Formation energy and elastic constant C12 for a set of crystals that contain sodium

For 7 crystals that contain sodium we calculated the formation energy and elastic constant C12 with PET-OMAD-S, using UPET, and collected the results in the table below.

```
crystal	formation energy (eV/atom)	C12 (GPa)
NaPdPSe4 (I4/mcm)	-0.42	10.7
NaAlSi (P4/nmm)	-0.09	34.6
Na3BiSe4 (I-43m)	-0.63	16.8
Na2Cd3Te4 (P-43m)	-0.50	23.2
NaHgP (P6_3mc)	-0.19	35.0
NaAg2 (cubic Laves)	-0.05	43.9
NaLiPdH4 (I-4m2)	-0.28	19.6
```

As a rule, the elastic constant C12 is higher where the formation energy is higher. This is a tendency, not a strict law. NaPdPSe4 and Na3BiSe4 are an example where the tendency fails: the formation energy of NaPdPSe4 is higher (-0.42 eV/atom against -0.63 eV/atom), and still its elastic constant C12, 10.7 GPa, is lower than the 16.8 GPa found for Na3BiSe4. The formation energy ranges from -0.63 eV/atom for Na3BiSe4 to -0.05 eV/atom for NaAg2.